A table of substitution energy, change in volume per atom and distance to the site's neighbours for sulfur-doped crystals that contain selenium

I calculated the substitution energy, change in volume per atom and distance to the site's neighbours of 10 sulfur-doped crystals that contain selenium with PBE+D3(BJ), using GPAW 26.7.0, and the values are collected below.

| crystal | crystal structure | defect | substitution energy (eV) | change in volume (%) | mean distance to neighbours (Å) |
|---|---|---|---|---|---|
| Se | P3_121 | S-doped, cell of 27 atoms | 0.0 | -0.222 | 2.29 |
| ZrHf2Se6 | P-3m1 | S-doped, cell of 36 atoms | -0.5 | -0.394 | 2.55 |
| ZrSn3Se8 | P-3m1 | S-doped, cell of 36 atoms | -0.2 | -0.427 | 2.59 |
| Bi4Se3 | R-3m | S-doped, cell of 28 atoms | -0.1 | -0.601 | 2.79 |
| Ga2In2TeSe3 | P3m1 | S-doped, cell of 32 atoms | -0.3 | -0.657 | 2.54 |
| Ga3InSe4 | P3m1 | S-doped, cell of 32 atoms | -0.3 | -0.696 | 2.40 |
| WMoSe4 | Pmma | S-doped, cell of 24 atoms | -0.5 | -0.702 | 2.41 |
| WSe2 | P6_3/mmc | S-doped, cell of 24 atoms | -0.6 | -0.707 | 2.41 |
| TaMoSe4 | P-6m2 | S-doped, cell of 24 atoms | -0.4 | -0.724 | 2.42 |
| Ga2TeSe | P-6m2 | S-doped, cell of 32 atoms | -0.9 | -1.681 | 2.39 |

S-doped Se has the highest substitution energy in the table (0.0 eV), and S-doped Ga2TeSe has the lowest substitution energy (-0.9 eV). In general, where the change in volume per atom is larger, the substitution energy tends to be higher too. One exception is S-doped ZrHf2Se6: its change in volume per atom is larger than that of S-doped Ga2In2TeSe3 (-0.394 % against -0.657 %), yet its substitution energy is lower (-0.5 eV against -0.3 eV).

Each defect is neutral, and its energy assumes that atoms are exchanged with the pure elements.